The following table gives calculated values for the formation energy, density of states near the Fermi level, mean nearest-neighbour distance and density of 11 crystals that contain tin. The calculations were carried out in VASP with r2SCAN.

```
crystal      structure  formation energy (eV/atom)  DOS within 0.2 eV of the Fermi level (states/eV per atom)  mean nearest-neighbour distance (Å)  density (g/cm³)
SiGe4Sn5            Cm                      0.0695                                                      0.033                               2.5472             5.36
Zn4SnS5           R-3m                     -0.5863                                                      0.111                               2.5744             5.08
Ge4Sn2Pb3C        Imm2                      0.4520                                                      0.153                               2.5858             6.97
Ni3SiSn3            Cm                     -0.1643                                                      0.371                               2.4990             8.10
Pt4GeSn          P-6m2                     -0.2266                                                      0.522                               2.6537            16.49
InAgSn             R3m                      0.1316                                                      0.424                               2.9520             8.06
ReSnTe4           P2/m                      0.0100                                                      0.439                               2.7286             7.75
Ag2AuSn          P-6m2                      0.1077                                                      0.275                               2.9117            11.30
Hf3Mo3Sn2          R32                     -0.1487                                                      0.910                               2.7277            11.74
NiCu2Ag3Sn2        R3m                      0.0897                                                      0.319                               2.6554             9.52
Ti3GeSnC3       P4/mmm                      0.0561                                                      0.228                               2.2669             6.02
```

When we compare density and density of states near the Fermi level, we find that the two tend to rise together: a higher density mostly goes with a higher density of states near the Fermi level. The trend does not hold for Ag2AuSn and ReSnTe4. Although the density of Ag2AuSn is higher (11.30 g/cm³ compared with 7.75 g/cm³), its density of states near the Fermi level of 0.275 states/eV per atom is lower than the 0.439 states/eV per atom of ReSnTe4. Of the crystals in the table, Hf3Mo3Sn2 has the highest density of states near the Fermi level, 0.910 states/eV per atom, and SiGe4Sn5 has the lowest, 0.033 states/eV per atom.